Below are the density of states near the Fermi level, volume per atom, band gap and density of 16 crystals that contain yttrium, all calculated with r2SCAN in VASP 6.6.1.

| crystal | DOS within 0.2 eV of the Fermi level (states/eV per atom) | volume per atom (Å³) | band gap (eV) | density (g/cm³) |
|---|---|---|---|---|
| YTe (WC type) | 1.3 | 29.6 | 0.0 | 6.065 |
| La2Y2Si3 (P-6m2) | 1.0 | 31.7 | 0.0 | 4.043 |
| YSn2 (cubic Laves) | 0.8 | 27.2 | 0.0 | 6.635 |
| YHg (R-3m) | 0.7 | 27.9 | 0.0 | 8.630 |
| YPt3 (Cu3Au type) | 0.7 | 17.2 | 0.0 | 16.257 |
| YPt2 (cubic Laves) | 0.5 | 18.7 | 0.0 | 14.212 |
| YIr2Si2 (P4/nmm) | 0.5 | 16.6 | 0.0 | 10.584 |
| YPd2Sb2 (P4/nmm) | 0.5 | 22.1 | 0.0 | 8.201 |
| YRu2Si2 (I4/mmm) | 0.5 | 16.6 | 0.0 | 6.948 |
| LuYTl6 (P4/mmm) | 0.4 | 26.2 | 0.0 | 11.812 |
| YC2 (P6/mmm) | 0.4 | 10.9 | 0.0 | 5.716 |
| YAg3B (Pm-3m) | 0.4 | 17.8 | 0.0 | 7.899 |
| YGe3 (Cmcm) | 0.3 | 20.6 | 0.0 | 6.172 |
| SrYFe2O5 (P4/mmm) | 0.2 | 12.3 | 0.0 | 5.532 |
| YMgTl (P-62m) | 0.2 | 25.3 | 0.0 | 6.959 |
| YSc3Sb4 (R-3m) | 0.1 | 26.6 | 0.0 | 5.543 |

As far as this table goes, knowing the density of states near the Fermi level tells you little about the density.